We consider here 8 point defects in crystals that contain indium, whose distance to the site's neighbours and change in volume per atom were computed with PET-OMAD-S in UPET and are listed in the table that follows.

| crystal | crystal structure | defect | mean distance to neighbours (Å) | change in volume (%) |
|---|---|---|---|---|
| AlGaIn2P4 | Cm | 6.25% C | 2.09 | −3.257 |
| CuInS2 | I-42d | Rh-doped, cell of 32 atoms | 2.29 | −2.435 |
| InCuSe2 | I-42d | Rh-doped, cell of 32 atoms | 2.40 | −2.375 |
| GaInCuAgSe4 | I-4 | Zn-doped, cell of 32 atoms | 2.46 | −1.835 |
| GaIn3N4 | Pm | Al-doped, cell of 32 atoms | 1.94 | −0.546 |
| Al4InSbAs4 | Imm2 | Ga-doped, cell of 30 atoms | 2.55 | −0.077 |
| GaInSbAs | R3m | Si-doped, cell of 28 atoms | 2.52 | 0.109 |
| GaInAsP | C222 | 25% Ge, −2.4% biaxial strain in the (110) plane | 2.56 | 0.964 |

The extremes of distance to the site's neighbours are found in GaInAsP with 25% Ge (2.56 Å) and Al-doped GaIn3N4 (1.94 Å). On the whole, crystals with a larger change in volume per atom also have a larger distance to the site's neighbours, though the tendency is not without exceptions. Compare Al-doped GaIn3N4 with Rh-doped CuInS2: the change in volume per atom is larger for Al-doped GaIn3N4 (−0.546 %, against −2.435 %), whereas the distance to the site's neighbours is smaller (1.94 Å, against 2.29 Å). Those crystals that contain arsenic, 3 in number, average 2.54 Å in distance to the site's neighbours, whereas the rest average 2.24 Å.